Listed here are 10 crystals that contain potassium together with their effective electron mass and band gap, which were computed with PBE using SIESTA. Each structure entered these calculations after a prior relaxation with r2SCAN. The column of mean atomic masses is taken from the formulas and does not come from the calculations.

```
crystal            electron mass (mₑ)  band gap (eV)  mean atomic mass (u)
CsKPtC2 (P2/m)                   0.27           0.76                    78
K2PtC2 (P-3m1)                   0.27           1.03                    59
K2SeBr6 (Fm-3m)                  0.34           1.50                    71
CsKPtC2 (P2/c)                   0.35           1.19                    78
KCa4AsO3 (P-6m2)                 0.40           1.36                    36
KHf2BiO6 (P4/mmm)                0.45           2.16                    70
KYHf2O6 (P4/mmm)                 0.50           3.05                    58
KLaHf2O6 (P4/mmm)                0.58           3.46                    63
KLaHf2O6 (Amm2)                  0.63           3.49                    63
KHf2BiO6 (Amm2)                  1.09           3.50                    70
```

Similar band gaps, 3.49 eV for KLaHf2O6 (Amm2) and 3.50 eV for KHf2BiO6 (Amm2), go here with distinctly different effective electron masses, 0.63 mₑ and 1.09 mₑ. The band gap and the effective electron mass tend to rise together: where the band gap is larger, the effective electron mass is mostly larger too. K2SeBr6 and CsKPtC2 (P2/c) go against this: K2SeBr6 has the larger band gap of the two (1.50 eV against 1.19 eV), yet its effective electron mass is smaller (0.34 mₑ against 0.35 mₑ). The 5 crystals that contain hafnium have a mean effective electron mass of 0.65 mₑ, while the remaining ones average 0.33 mₑ. Measured band gaps are usually larger than the ones PBE gives.